None of the values below were measured. The minimum optical phonon frequency, transverse speed of sound and longitudinal speed of sound of these 7 crystals of four elements were calculated with PET-OMat-S in UPET.

| crystal | min. optical phonon at Γ (cm⁻¹) | transverse speed of sound (km/s) | longitudinal speed of sound (km/s) |
|---|---|---|---|
| Hf2Ti5IrSi8 (Pm) | 62.9 | 3.41 | 6.14 |
| MnFe2Co2Ni7 (Pmmm) | 109.7 | 3.21 | 5.82 |
| MnFe2Ni5Pd4 (Pmmm) | 85.6 | 2.79 | 5.27 |
| CaScTlN2 (R3m) | 92.1 | 2.92 | 4.88 |
| MgCo2Sn2S2 (C2/m) | -48.0 | 2.38 | 4.24 |
| CoNiPCl (P3m1) | 53.6 | 1.85 | 4.17 |
| CuAuPt4Sn2 (Amm2) | 35.7 | 1.39 | 3.53 |

Where the minimum optical phonon frequency is higher, the transverse speed of sound is mostly higher too. CaScTlN2 and Hf2Ti5IrSi8 go against this tendency. CaScTlN2 has the higher minimum optical phonon frequency (92.1 cm⁻¹ against 62.9 cm⁻¹), yet its transverse speed of sound is lower than that of Hf2Ti5IrSi8: 2.92 km/s compared with 3.41 km/s. On average, the minimum optical phonon frequency comes to 83.0 cm⁻¹ for the 3 crystals that contain nickel, and to 35.7 cm⁻¹ for the rest. Reading the table requires one convention: a negative phonon frequency represents an imaginary frequency. Such a frequency means this form of the structure is not stable.